### Surface energy, ionisation energy, minimum direct gap and mean nearest-neighbour distance of films with (10-10) faces

This entry holds the surface energy, ionisation energy, minimum direct gap and mean nearest-neighbour distance of 12 films with (10-10) faces, as calculated with LDA in VASP 6.6.1.

| crystal | crystal structure | film | surface energy (J/m²) | ionisation energy (eV) | minimum direct gap (eV) | mean nearest-neighbour distance (Å) |
|---|---|---|---|---|---|---|
| AlP(10-10) | wurtzite | 13.3 Å | 1.0 | 5.825 | 1.8 | 2.321 |
| MgS(10-10) | P6_3mc | 3.4 Å | 0.5 | 6.340 | 3.5 | 2.331 |
| GaAs(10-10) | wurtzite | 10.3 Å | 0.7 | 5.060 | 1.0 | 2.397 |
| MgTe(10-10) | NiAs type | 18.3 Å | 0.6 | 5.808 | 1.4 | 2.896 |
| Al5InSb6(10-10) | P31m | 19.6 Å | 0.6 | 4.942 | 1.1 | 2.652 |
| CdTe(10-10) | wurtzite | 3.9 Å | 0.3 | 5.474 | 1.7 | 2.721 |
| SiO2(10-10) | R32 | 4.6 Å | 1.2 | 7.412 | 3.6 | 1.604 |
| ScAlN2(10-10) | R-3m | 3.5 Å | 2.5 | 4.620 | 1.8 | 1.935 |
| AlN(10-10) | wurtzite | 16.1 Å | 2.5 | 5.891 | 2.9 | 1.846 |
| GaP(10-10) | wurtzite | 13.2 Å | 0.9 | 5.343 | 1.4 | 2.303 |
| K2BrCl(10-10) | R-3m | 7.6 Å | 0.4 | 5.199 | 2.6 | 2.942 |
| InSb(10-10) | wurtzite | 11.8 Å | 0.4 | 4.703 | 0.6 | 2.772 |

On the whole, the ionisation energy rises with the minimum direct gap: where the minimum direct gap is larger, the ionisation energy is mostly higher too. ScAlN2(10-10) and GaAs(10-10) go against this tendency. ScAlN2(10-10) has the larger minimum direct gap (1.8 eV against 1.0 eV), yet its ionisation energy is lower (4.620 eV against 5.060 eV). K2BrCl(10-10) likewise does not follow the pattern when set beside MgTe(10-10). With 2.6 eV against 1.4 eV, its minimum direct gap is larger, while its ionisation energy is lower: 5.199 eV for K2BrCl(10-10) and 5.808 eV for MgTe(10-10). Of all entries, SiO2(10-10) shows the largest minimum direct gap (3.6 eV) and InSb(10-10) the smallest (0.6 eV).